# Results for caesium-doped crystals: gap between filled and empty levels and change in volume per atom

Each of the 9 caesium-doped crystals below was calculated with PBEsol in VASP, and the table gives the resulting gap between filled and empty levels and change in volume per atom.

```
crystal	crystal structure	defect	gap between filled and empty levels (eV)	change in volume (%)
K3NaS2O8	P-3m1	Cs-doped, cell of 42 atoms	5.38	3.26
Rb2Pt3S4	Fmmm	Cs-doped, cell of 36 atoms	1.36	1.00
KCl	rock salt	Cs-doped, cell of 32 atoms	5.03	2.44
RbMo3Te3	P6_3/m	Cs-doped, cell of 28 atoms	0.00	1.50
BaSrNiWO6	F-43m	Cs-doped, cell of 40 atoms	0.00	0.16
Ba3Si4	P4_2/mnm	Cs-doped, cell of 28 atoms	0.00	1.24
RbZn4As3	P4/mmm	Cs-doped, cell of 32 atoms	0.00	0.89
BaScGeH	P-6m2	Cs-doped, cell of 32 atoms	0.00	0.47
RbYS2	R-3m	Cs-doped, cell of 28 atoms	2.13	1.00
```

In most cases a crystal whose change in volume per atom is larger than another's also has a gap between filled and empty levels that is larger. This does not hold for Cs-doped RbMo3Te3 against Cs-doped Rb2Pt3S4. With 1.50 % its change in volume per atom is larger than the 1.00 % of Cs-doped Rb2Pt3S4, but its gap between filled and empty levels is smaller: 0.00 eV compared with 1.36 eV. The largest change in volume per atom in the set belongs to Cs-doped K3NaS2O8 at 3.26 %, the smallest to Cs-doped BaSrNiWO6 at 0.16 %.